### How crystals that contain manganese compare in density, mean nearest-neighbour distance and maximum atomic spin moment

Each of the 15 crystals that contain manganese in this table has its density, mean nearest-neighbour distance and maximum atomic spin moment from a PBEsol calculation run in VASP.

```
crystal        structure  density (g/cm³)  mean nearest-neighbour distance (Å)  max. spin moment of an atom (μB)
MnCoNi9Pt           P4mm            10.55                                 2.46                               3.2
Mn2Zn4FePt          Pmmm             9.88                                 2.61                               3.2
MnNi                Amm2             8.81                                 2.46                               2.1
MnCoGe          P6_3/mmc             8.80                                 2.39                               2.5
MnZn4Ni3          P4/mmm             8.64                                 2.49                               2.8
Mn2ZnAg           P4/mmm             8.33                                 2.64                               3.4
LuMnCoSi2          I-4m2             8.05                                 2.40                               1.1
ErMnCoSi2          I-4m2             7.67                                 2.43                               2.5
MnSn2             P4/mmm             7.50                                 2.76                               2.9
Mn2AsP            P2_1/c             7.19                                 2.28                               1.6
Mn3N2             I4/mmm             6.90                                 1.90                               2.7
HfTiMn2O6             R3             6.44                                 1.98                               4.3
Ta2MnSnO8           C2/m             6.39                                 1.88                               4.4
MnCoSi      half-Heusler             6.16                                 2.32                               2.6
MnZnS2                Cm             3.92                                 2.31                               4.0
```

Of all the crystals listed, MnCoNi9Pt has the highest density (10.55 g/cm³) and MnZnS2 the lowest density (3.92 g/cm³). A higher density generally goes with a larger mean nearest-neighbour distance here, although individual crystals may not follow it. The rule does not hold for every pair. MnCoGe has a higher density than MnSn2 (8.80 g/cm³ against 7.50 g/cm³), yet a smaller mean nearest-neighbour distance (2.39 Å against 2.76 Å). Averaged over the 3 crystals that contain nickel, the density comes to 9.33 g/cm³. For the others it is 7.27 g/cm³.